Calculations with the unnamed code at the PBEsol level supply the formation energy, band gap and lattice parameter a of the 10 crystals of space group P-43m that contain palladium assembled in the table.

| crystal | formation energy (eV/atom) | band gap (eV) | a (Å) |
|---|---|---|---|
| Ti4Pd3PtGe4 | -0.72 | 0.7 | 5.89 |
| Ti4PdPt3Ge4 | -0.84 | 0.9 | 5.91 |
| Mg3Pd3As4 | -0.30 | 0.0 | 5.93 |
| InAu4Pd7 | 0.26 | 0.0 | 6.10 |
| Hf4PdPt3Ge4 | -0.93 | 0.9 | 6.10 |
| Zr4PdPt3Ge4 | -0.98 | 1.0 | 6.12 |
| Ga3In5Pd4 | -0.40 | 0.0 | 6.20 |
| Sc4Pd3PtSb4 | -1.10 | 0.2 | 6.30 |
| Sc4PdPt3Sb4 | -1.16 | 0.5 | 6.31 |
| In7Au4Pd | -0.20 | 0.0 | 6.46 |

In most of these crystals a larger band gap is matched by a lower formation energy, although this holds as a tendency rather than a rule. One departure from the trend concerns Ti4PdPt3Ge4 and Sc4Pd3PtSb4. Although the band gap of Ti4PdPt3Ge4 is larger, at 0.9 eV compared with 0.2 eV, its formation energy is higher, -0.84 eV/atom against -1.10 eV/atom.